Computed distance to the site's neighbours and change in volume per atom for a set of point defects in crystals that contain sulfur

The table holds distance to the site's neighbours and change in volume per atom for 17 point defects in crystals that contain sulfur. The values come from PET-OMAD-S calculations run in UPET.

```
crystal,crystal structure,defect,mean distance to neighbours (Å),change in volume (%)
Pb4SeS3,R-3m,25% Au,2.8744,-5.7
Cu2S3O12,R-3,"Ni-doped, cell of 34 atoms",1.8984,-2.2
NiSbS,P2_13,"Ge-doped, cell of 24 atoms",2.4513,-1.7
NbSnS2,P6_3/mmc,6.25% O,2.1092,-1.5
SnPbSeS,R3m,"Cu-doped, cell of 28 atoms",2.7196,-1.5
Ge5Te3S2,Cm,6.67% Al,2.8603,-1.2
Cd4Te2SeS,R3m,"Ga-doped, cell of 32 atoms",2.5491,-0.7
ZrMoCS,P-6m2,12.5% P,2.4404,0.2
RhSbS,P2_13,12.5% Cl,2.5479,0.9
Co3S4,Fd-3m,6.25% Se,2.2883,1.1
Co2CuS4,spinel,12.5% Si,2.2826,1.3
Cu2HgGeS4,Pmn2_1,"Cl-doped, cell of 32 atoms",2.7268,1.6
CdS,zinc blende,"Te-doped, cell of 32 atoms",2.8412,1.8
CuBS2,I-42d,"12.5% Si, +0.5% biaxial strain in the (001) plane",2.1476,2.0
Co2NiS4,spinel,"Pt-doped, cell of 28 atoms",2.3494,2.3
TiS2,I4_1/amd,"Bi-doped, cell of 24 atoms",2.6890,6.6
SnPb3S4,P4/mmm,25% Bi,3.0489,7.2
```

Sorting by change in volume per atom gives no recognisable order in distance to the site's neighbours. Of all entries, SnPb3S4 with 25% Bi has the largest distance to the site's neighbours, at 3.0489 Å, and Ni-doped Cu2S3O12 the smallest, at 1.8984 Å. The mean distance to the site's neighbours is 2.8810 Å among the 3 crystals that contain lead and 2.4415 Å among the rest.